**Computed electron affinity, minimum direct gap and ionisation energy for sheets that contain tellurium**

We calculated the electron affinity, minimum direct gap and ionisation energy of 7 sheets that contain tellurium with PBE, using Quantum ESPRESSO, and list them in the following table. All calculations used structures relaxed beforehand with PBE+D3(BJ).

```
crystal             form  electron affinity (eV)  minimum direct gap (eV)  ionisation energy (eV)
Hf3Te2SeS3  single layer                    4.73                    0.966                    4.88
Bi2Te3          2 layers                    4.41                    0.591                    4.97
BiSbTe3     single layer                    4.24                    1.030                    5.11
Sc2Te3          3 layers                    4.89                    0.972                    5.15
BiSbTeSe2       3 layers                    4.74                    0.485                    5.22
Bi2TeSe2        3 layers                    4.81                    0.644                    5.46
ZrTeSe          3 layers                    5.22                    0.541                    5.47
```

Across the table, a higher ionisation energy and a larger electron affinity generally occur together. The trend does not hold for BiSbTe3 and Hf3Te2SeS3, among others: BiSbTe3 has the higher ionisation energy of the two (5.11 eV against 4.88 eV) but a smaller electron affinity (4.24 eV against 4.73 eV). Values of electron affinity range from 4.24 eV for BiSbTe3 to 5.22 eV for ZrTeSe.